### Computed mean nearest-neighbour distance and density: crystals that contain arsenic

The mean nearest-neighbour distance and density of 8 crystals that contain arsenic in this table come from PET-OMAD-S calculations in UPET. Mean atomic masses come from the formulas, not from the calculations.

```
crystal      structure  mean nearest-neighbour distance (Å)  mean atomic mass (u)  density (g/cm³)
In5As2PN2          R3m                               2.3555                 78.29            5.871
AlGa3AsP3           Cm                               2.3668                 50.50            4.031
Mg2SiSnAs4         I-4                               2.4574                 61.89            4.042
Al2Ga3InAs6       P3m1                               2.4716                 68.96            4.838
AlGa2In3As6       P31m                               2.5046                 80.03            5.214
Al3GaSb3As          Cm                               2.5654                 73.86            4.483
GaInBiAs           R3m                               2.6199                117.11            6.501
Na3As2PI2         Fmm2                               2.7343                 62.95            3.251
```

Where the density is higher, the mean atomic mass is usually higher too. The trend fails for In5As2PN2 against AlGa2In3As6. Density: 5.871 g/cm³ and 5.214 g/cm³. Mean atomic mass: 78.29 u and 80.03 u. So In5As2PN2 has the higher density, yet its mean atomic mass is lower. More room per atom explains why AlGa2In3As6 is less dense than In5As2PN2 even with heavier atoms: the volume per atom is 25.489 Å³ for AlGa2In3As6 and 22.144 Å³ for In5As2PN2. Among the 4 crystals that contain indium, the mean density is 5.606 g/cm³. Among the others it is 3.952 g/cm³. The highest density belongs to GaInBiAs (6.501 g/cm³), the lowest to Na3As2PI2 (3.251 g/cm³).